## A table of shear modulus, effective hole mass and transverse speed of sound for crystals that contain indium

This table collects calculated values for 10 crystals that contain indium. The properties shown are shear modulus, effective hole mass and transverse speed of sound, and every value comes from PBEsol calculations in the unnamed code.

| crystal | shear modulus (GPa) | hole mass (mₑ) | transverse speed of sound (km/s) |
|---|---|---|---|
| LiIn2CuTe4 (I-4) | 14.9 | 0.20 | 1.65 |
| AlGa2In2P5 (I-4m2) | 41.3 | 0.21 | 3.16 |
| Al2GaIn2B3P8 (Pm) | 56.5 | 0.26 | 3.90 |
| Ga3InN4 (Cm) | 87.0 | 0.33 | 3.69 |
| YSc3InN5 (R3m) | 128.0 | 0.40 | 4.77 |
| Li2In2SeS3 (C2) | 15.5 | 0.55 | 2.03 |
| Al2GaInS6 (R3) | 42.3 | 0.63 | 3.30 |
| AlGaIn2S6 (P-6m2) | 30.0 | 0.80 | 2.68 |
| Li2ScInO4 (I-4m2) | 62.6 | 0.85 | 3.64 |
| KInS2 (I4/mcm) | 15.3 | 0.98 | 2.05 |

If we compare the transverse speed of sound with the effective hole mass, no clear pattern appears. Knowing one of them here does not tell us much about the other.